This table holds calculated band gaps for 9 crystals of three elements. The calculations used HSE06@PBE and were run in GPAW 26.7.0. The geometries come from a prior relaxation carried out with PBEsol. The mean atomic mass column is derived from the formulas, not from the calculations.

```
crystal,mean atomic mass (u),band gap (eV)
SiCO4 (P6_3),17.35,8.04
LaH2F (P4/mmm),39.98,3.19
YGa2N3 (I-4m2),45.06,2.22
LuNbO4 (P2/c),55.31,5.44
ZrHfO4 (P4/mmm),55.62,5.32
Sr2SnS4 (Ama2),60.31,3.55
ZnSiAs2 (I-42d),60.83,1.76
NaTlO2 (R-3m),64.84,1.77
CsBiS2 (R-3m),101.50,1.92
```

In this set, SiCO4 has the largest band gap and ZnSiAs2 the smallest band gap, with values of 8.04 eV and 1.76 eV. Where the band gap is larger, the mean atomic mass is mostly lower. Against this trend, LuNbO4 has a mean atomic mass of 55.31 u, which is higher than the 39.98 u of LaH2F, although its band gap of 5.44 eV is larger than the 3.19 eV of LaH2F. I split the table into the 4 crystals that contain oxygen and the others. The mean band gap is 5.14 eV in the first group and 2.53 eV in the second.